# A table of crystals of space group P-1 that contain nitrogen with their formation energy, lattice parameter b and lattice parameter a

Calculations with PBE in VASP supply the formation energy, lattice parameter b and lattice parameter a of 11 crystals of space group P-1 that contain nitrogen, and these values make up the table below.

```
crystal       formation energy (eV/atom)  b (Å)  a (Å)
Rb3AgAu2C6N6                       -0.13  8.001  7.999
Rb3Ag2AuC6N6                       -0.10  8.005  7.994
YAl10InN12                         -1.01  6.692  5.946
YScIn2N4                           -0.72  6.646  5.799
YScN2                              -1.76  6.678  5.781
ScInN2                             -0.75  6.518  5.670
YSc8InN10                          -1.64  6.467  5.614
Sc8GaInN10                         -1.47  6.404  5.518
YSc4Al4InN10                       -1.26  6.190  5.427
Sc2Al3GaN6                         -1.13  6.767  5.225
ScAl2Ga2N5                         -0.82  6.004  5.205
```

In most cases, the crystals whose lattice parameter b is larger are also those whose lattice parameter a is larger. The tendency does not hold in every case. Compare Sc2Al3GaN6 and ScInN2: the former has the larger lattice parameter b (6.767 Å against 6.518 Å), but its lattice parameter a is smaller (5.225 Å against 5.670 Å). The lattice parameter a ranges from 5.205 Å for ScAl2Ga2N5 to 7.999 Å for Rb3AgAu2C6N6.